Point defects in crystals that contain sulfur: defect formation energy, gap between filled and empty levels and outward shift of the neighbours

For this table we took 8 point defects in crystals that contain sulfur and ran r2SCAN calculations in VASP to get their defect formation energy, gap between filled and empty levels and outward shift of the neighbours.

| crystal | crystal structure | defect | defect formation energy (eV) | gap between filled and empty levels (eV) | mean outward shift of neighbours (Å) |
|---|---|---|---|---|---|
| CdHgS2 | P-4m2 | Hg-on-S antisite, cell of 32 atoms | 2.99 | 0.00 | 0.3 |
| PdSnS | Pca2_1 | S-on-Pd antisite, cell of 24 atoms | 1.20 | 0.21 | 0.2 |
| MgPb3S4 | R-3m | Pb vacancy (site 1 of 2), cell of 31 atoms | 2.53 | 0.00 | 0.1 |
| Zn3Be2SeS4 | R3m | Se-on-S antisite (site 2 of 4), cell of 40 atoms | 0.58 | 2.72 | 0.1 |
| Mg3CdTeS3 | P3m1 | Cd-on-Mg antisite (next to 1 S and 3 Te), cell of 32 atoms | 1.26 | 1.31 | 0.1 |
| Sn4Se3S5 | R3m | Se-on-S antisite (site 3 of 3), cell of 24 atoms | 0.12 | 0.95 | 0.0 |
| AlGaAg2S4 | I-4 | Ga vacancy, cell of 31 atoms | 5.01 | 0.09 | 0.0 |
| K2Sb4S7 | C2/c | S vacancy (site 1 of 4), cell of 25 atoms | 1.64 | 1.18 | −0.3 |

We saw gap between filled and empty levels run against defect formation energy in the main, so that a higher defect formation energy usually went with a smaller gap between filled and empty levels. Take the Cd-on-Mg antisite in Mg3CdTeS3 and the Se-on-S antisite in Sn4Se3S5. The Cd-on-Mg antisite in Mg3CdTeS3 had a higher defect formation energy (1.26 eV vs. 0.12 eV) but a larger gap between filled and empty levels (1.31 eV vs. 0.95 eV), which went against the trend.

We treated the defects as neutral. Their energies assumed that atoms were exchanged with the pure elements.